We compute the work function and maximum atomic spin moment of 8 films with (110) faces with LDA, using Quantum ESPRESSO, and collect the results in the table.

```
crystal         crystal structure                     film  work function (eV)  max. spin moment of an atom (μB)
MnCrGe2(110)              Heusler                    8.2 Å                4.81                               2.1
TiFeCoRe(110)                P4mm                    6.2 Å                4.92                               1.6
Fe2Hg3Pd5(110)                  –  11 Å, Fe at the surface                4.87                               3.2
CoCuAg(110)                  I4mm                    3.7 Å                5.07                               1.8
Fe2CoCu(110)                 Pmmm                    4.0 Å                5.25                               2.5
MnFe2Ni(110)               P4/mmm                    3.4 Å                4.94                               2.8
Mg3Ni2O5(110)                   –   8 Å, Ni at the surface                5.41                               0.4
MnIr(110)                  P4/mmm                    9.2 Å                5.26                               3.1
```

Across the table, the work function gives no clear guide to the maximum atomic spin moment.